We consider 6 films with (110) faces. Their electron affinity, ionisation energy and minimum direct gap were calculated at the PBE+rVV10L level with VASP and are listed in the table. Relaxation of the crystal structures had been carried out earlier, with PBE.

\begin{tabular}{lrrrrr}
\hline
crystal & crystal structure & film & electron affinity (eV) & ionisation energy (eV) & minimum direct gap (eV) \\
\hline
NaLiCl2(110) & – & 8 Å, Li at the surface & 2.428 & 6.884 & 4.46 \\
NaCl(110) & rock salt & 18.1 Å & 2.040 & 6.272 & 4.23 \\
CsI(110) & CsCl type & 16.5 Å & 1.710 & 4.960 & 3.25 \\
K2IBr(110) & P4/mmm & 11.9 Å & 2.058 & 5.257 & 3.20 \\
NaLaO2(110) & I4\_1/amd & 10.2 Å & 1.794 & 3.589 & 1.84 \\
GaSb(110) & zinc blende & 8.8 Å & 4.066 & 4.551 & 0.82 \\
\hline
\end{tabular}

Among these crystals, NaLiCl2(110) has the largest minimum direct gap, 4.46 eV, and GaSb(110) the smallest, 0.82 eV. As a rule, though not without exceptions, the crystals with the larger minimum direct gaps also show the higher ionisation energies. CsI(110) runs against this trend. Its minimum direct gap is larger than that of K2IBr(110) (3.25 eV against 3.20 eV), yet its ionisation energy is lower (4.960 eV against 5.257 eV).